Listed are 12 crystals of 5 elements and their effective electron mass and band gap. The calculations used r2SCAN and were carried out in GPAW. The crystal structures were relaxed beforehand with PBE. The mean atomic mass comes from the formula alone, not from the calculations.

| crystal | electron mass (mₑ) | mean atomic mass (u) | band gap (eV) |
|---|---|---|---|
| Sr2Bi2BrClO4 (Amm2) | 0.67 | 77.3 | 3.720 |
| BaSrSnPbO6 (P3m1) | 0.47 | 64.7 | 2.088 |
| CsKAgSbCl6 (F-43m) | 0.37 | 61.4 | 1.653 |
| Al4Ga2SbAs4P (C222) | 0.15 | 58.3 | 1.429 |
| BaSrHfTiO6 (F-43m) | 0.70 | 54.7 | 2.868 |
| CsKGaAgF6 (F-43m) | 0.48 | 46.4 | 2.993 |
| SrMgTaAlO6 (F-43m) | 0.40 | 41.6 | 2.751 |
| LiGaInCuO4 (P3m1) | 0.35 | 39.9 | 0.390 |
| KNaNbSbO6 (F-43m) | 0.34 | 37.3 | 2.837 |
| AlGa2B3P3N3 (P31m) | 0.26 | 27.8 | 1.026 |
| Al2GaB3P3N3 (P31m) | 0.28 | 24.3 | 1.331 |
| KBe2BO3F2 (R32) | 0.59 | 17.1 | 6.621 |

The effective electron mass ranges from 0.15 mₑ for Al4Ga2SbAs4P to 0.70 mₑ for BaSrHfTiO6. In most pairs of crystals, the one with the larger band gap also has the larger effective electron mass. Not every crystal fits. Al4Ga2SbAs4P has the larger band gap (1.429 eV, against 0.390 eV for LiGaInCuO4) but the smaller effective electron mass (0.15 mₑ, against 0.35 mₑ). The mean effective electron mass is 0.23 mₑ for the 3 crystals that contain phosphorus and 0.49 mₑ for all others. The band gap of BaSrHfTiO6 is 2.868 eV, close to the 2.837 eV of KNaNbSbO6. The effective electron mass, however, is 0.70 mₑ for BaSrHfTiO6 and 0.34 mₑ for KNaNbSbO6.